### Computed Fermi velocity and density of states near the Fermi level for a set of crystals of the WC type

The following table gives the Fermi velocity and density of states near the Fermi level of 13 crystals of the WC type, as calculated in VASP with r2SCAN. The calculations were performed on crystal structures previously relaxed with PBEsol. Unlike the other columns, the mean atomic mass comes from the formula alone, not from the calculations.

```
crystal	mean Fermi velocity (×10⁵ m/s)	DOS within 0.2 eV of the Fermi level (states/eV per atom)	mean atomic mass (u)
PtMo	5.979	0.712	145.5
CoPt	4.215	0.862	127.0
FePt	3.940	0.818	125.5
CoPd	3.702	0.892	82.7
NbP	3.539	0.208	61.9
CoNi	3.566	0.918	58.8
FeNi	3.938	0.681	57.3
MnCo	3.211	1.276	56.9
MoN	6.631	0.515	55.0
TiCo	2.342	1.285	53.4
TiV	2.663	1.586	49.4
AlCu	8.755	0.216	45.3
TiAl	3.186	1.130	37.4
```

The Fermi velocity and the density of states near the Fermi level mostly move in opposite directions. A crystal with a higher Fermi velocity usually has a lower density of states near the Fermi level. Comparing CoPt with NbP shows an exception. The Fermi velocity of CoPt is higher (4.215 ×10⁵ m/s against 3.539 ×10⁵ m/s), while its density of states near the Fermi level is higher (0.862 states/eV per atom against 0.208 states/eV per atom). Taking the 3 crystals that contain titanium as one group, their mean density of states near the Fermi level is 1.334 states/eV per atom. The remaining crystals have a mean of 0.710 states/eV per atom. The highest density of states near the Fermi level in the table belongs to TiV (1.586 states/eV per atom), and the lowest belongs to NbP (0.208 states/eV per atom).